The table below lists the ionisation energy, band gap, electron affinity and energy above the bulk of 13 sheets that contain chlorine, as I calculated them with r2SCAN+D3(BJ) in VASP.

```json
[
  {"crystal": "VClO", "form": "2 layers", "ionisation energy (eV)": 5.730, "band gap (eV)": 0.2, "electron affinity (eV)": 5.54, "energy above the bulk (J/m²)": 0.259},
  {"crystal": "ZnGeCl6", "form": "single layer", "ionisation energy (eV)": 8.033, "band gap (eV)": 3.1, "electron affinity (eV)": 4.91, "energy above the bulk (J/m²)": 0.186},
  {"crystal": "ZrNCl", "form": "single layer", "ionisation energy (eV)": 6.921, "band gap (eV)": 2.2, "electron affinity (eV)": 4.71, "energy above the bulk (J/m²)": 0.272},
  {"crystal": "BiClO", "form": "single layer", "ionisation energy (eV)": 7.714, "band gap (eV)": 3.2, "electron affinity (eV)": 4.50, "energy above the bulk (J/m²)": 0.423},
  {"crystal": "ScCl3", "form": "3 layers", "ionisation energy (eV)": 8.475, "band gap (eV)": 4.3, "electron affinity (eV)": 4.22, "energy above the bulk (J/m²)": 0.188},
  {"crystal": "GaTeCl", "form": "2 layers", "ionisation energy (eV)": 6.809, "band gap (eV)": 2.6, "electron affinity (eV)": 4.19, "energy above the bulk (J/m²)": 0.252},
  {"crystal": "Cd2I3Cl", "form": "2 layers", "ionisation energy (eV)": 6.628, "band gap (eV)": 2.5, "electron affinity (eV)": 4.09, "energy above the bulk (J/m²)": 0.177},
  {"crystal": "ScAlCl6", "form": "single layer", "ionisation energy (eV)": 8.393, "band gap (eV)": 4.4, "electron affinity (eV)": 4.01, "energy above the bulk (J/m²)": 0.183},
  {"crystal": "AgBiCl2O", "form": "single layer", "ionisation energy (eV)": 4.965, "band gap (eV)": 1.4, "electron affinity (eV)": 3.59, "energy above the bulk (J/m²)": 0.952},
  {"crystal": "YCl3", "form": "single layer", "ionisation energy (eV)": 8.745, "band gap (eV)": 5.6, "electron affinity (eV)": 3.16, "energy above the bulk (J/m²)": 0.149},
  {"crystal": "CaMg2Cl6", "form": "2 layers", "ionisation energy (eV)": 8.472, "band gap (eV)": 6.0, "electron affinity (eV)": 2.44, "energy above the bulk (J/m²)": 0.198},
  {"crystal": "AlCl3", "form": "single layer", "ionisation energy (eV)": 8.283, "band gap (eV)": 6.3, "electron affinity (eV)": 1.94, "energy above the bulk (J/m²)": 0.189},
  {"crystal": "BeCl2", "form": "2 layers", "ionisation energy (eV)": 7.982, "band gap (eV)": 6.5, "electron affinity (eV)": 1.44, "energy above the bulk (J/m²)": 0.237}
]
```

I find that a higher ionisation energy usually goes with a larger band gap here. One deviation concerns ScCl3 and BeCl2: with 8.475 eV against 7.982 eV, ScCl3 has the higher ionisation energy, yet its band gap, 4.3 eV, is smaller than the 6.5 eV of BeCl2. A mean band gap of 1.6 eV is found for the 3 crystals that contain oxygen, against 4.3 eV for the remaining ones.